Here are the formation energies of 7 crystals of space group R-3m, as obtained from RPA@r2SCAN calculations with VASP. Before these calculations, the structures had been relaxed with r2SCAN. The mean atomic mass is given by the composition, so it does not come out of the calculations.

| crystal | mean atomic mass (u) | formation energy (eV/atom) |
|---|---|---|
| LiInS2 | 46.47 | -1.17 |
| NiPdO2 | 49.28 | -0.73 |
| NiAuO2 | 71.92 | -0.62 |
| CuPd | 84.98 | -0.13 |
| AgPd | 107.15 | -0.10 |
| AuPd | 151.69 | -0.08 |
| CuAuO2 | 73.13 | 0.05 |

LiInS2 sits at the low end with a formation energy of -1.17 eV/atom, and CuAuO2 at the high end with 0.05 eV/atom. There is a tendency for the mean atomic mass to be higher where the formation energy is higher. CuAuO2 and AgPd go against this: the formation energy of CuAuO2 is higher (0.05 eV/atom against -0.10 eV/atom), yet its mean atomic mass is lower (73.13 u against 107.15 u). The formation energy rises steadily down the group in CuPd -0.13 eV/atom, AgPd -0.10 eV/atom, AuPd -0.08 eV/atom.